**Table of crystals that contain tellurium with minimum direct gap, density and formation energy**

What follows is a table of 9 crystals that contain tellurium. The minimum direct gap, density and formation energy in it were calculated at the HSE06 level with the unnamed code. The mean atomic mass is listed for reference. It is fixed by the composition, not computed.

```
crystal             minimum direct gap (eV)  density (g/cm³)  mean atomic mass (u)  formation energy (eV/atom)
SrMoTeO6 (P312)                       2.026              5.1                 45.24                     -1.8196
ZnAl2Te4 (P-42m)                      2.354              4.9                 89.96                     -0.5972
Cd4HgTe4Se (R3m)                      0.770              6.0                123.96                     -0.5580
In2GeTe (I-42d)                       0.378              5.4                107.47                     -0.2211
Hg3PbTe4 (P-43m)                      1.139              7.1                164.92                     -0.2329
ZnInAsTe (R3m)                        0.906              5.5                 95.68                     -0.4763
Zn2GaAgTe4 (I-42m)                    1.623              5.7                102.34                     -0.5063
Cu2B2Te3S (C2)                        1.627              6.0                 70.45                     -0.0513
AuSbTe (C2/c)                         0.864              8.7                148.78                     -0.1409
```

On the whole, minimum direct gap and mean atomic mass move in opposite directions here. Where the minimum direct gap is larger, the mean atomic mass is usually lower. Hg3PbTe4 and In2GeTe go against the trend. The minimum direct gap is larger for Hg3PbTe4 (1.139 eV versus 0.378 eV), but the mean atomic mass of Hg3PbTe4 (164.92 u) is higher than that of In2GeTe (107.47 u).